# Density of states near the Fermi level, mean nearest-neighbour distance and surface energy for a set of films that contain ruthenium

Listed below are 12 films that contain ruthenium with their density of states near the Fermi level, mean nearest-neighbour distance and surface energy. These are calculated values, obtained with PBE in Quantum ESPRESSO.

| crystal | crystal structure | film | DOS within 0.2 eV of the Fermi level (states/eV per atom) | mean nearest-neighbour distance (Å) | surface energy (J/m²) |
|---|---|---|---|---|---|
| RuCS(100) | Pmn2_1 | 7.1 Å | 0.431 | 1.86 | 0.83 |
| SrHfRu2Ge2(100) | Pmn2_1 | 4.4 Å | 0.527 | 2.55 | 0.96 |
| BaRu2As2(101) | I4/mmm | 11.9 Å | 0.679 | 2.62 | 1.19 |
| Hf2NiRu(110) | P4/mmm | 9.1 Å | 0.827 | 2.64 | 1.79 |
| ScRu(110) | CsCl type | 6.8 Å | 1.216 | 2.73 | 1.92 |
| RuO2(001) | rutile | 4.7 Å | 0.722 | 1.88 | 1.97 |
| Pt4Ru(110) | I4/mmm | 7.8 Å | 1.411 | 2.66 | 2.08 |
| TiRu(110) | CsCl type | 4.4 Å | 0.783 | 2.52 | 2.36 |
| RhRu3(001) | Cmcm | 6.5 Å | 1.324 | 2.60 | 2.46 |
| Fe2Ru(100) | Fmmm | 4.3 Å | 1.676 | 2.42 | 2.61 |
| Ta2RuRe(110) | Heusler | 6.8 Å | 0.805 | 2.70 | 2.64 |
| RuRe(10-10) | P-3m1 | 4.8 Å | 1.241 | 2.62 | 2.88 |

Of the crystals in the table, Fe2Ru(100) has the highest density of states near the Fermi level, at 1.676 states/eV per atom, and RuCS(100) has the lowest density of states near the Fermi level, at 0.431 states/eV per atom. The density of states near the Fermi level and the surface energy tend to rise together: crystals with a higher density of states near the Fermi level mostly show a higher surface energy. An exception can be seen in Pt4Ru(110), whose density of states near the Fermi level (1.411 states/eV per atom) is higher than that of Ta2RuRe(110) (0.805 states/eV per atom), while its surface energy (2.08 J/m²) is lower than that of Ta2RuRe(110) (2.64 J/m²). Comparing ScRu(110) with TiRu(110) gives a further counterexample: the density of states near the Fermi level is 1.216 states/eV per atom for ScRu(110) and 0.783 states/eV per atom for TiRu(110), whereas the surface energy is 1.92 J/m² for ScRu(110) and 2.36 J/m² for TiRu(110), so the surface energy of ScRu(110) is lower despite its higher density of states near the Fermi level.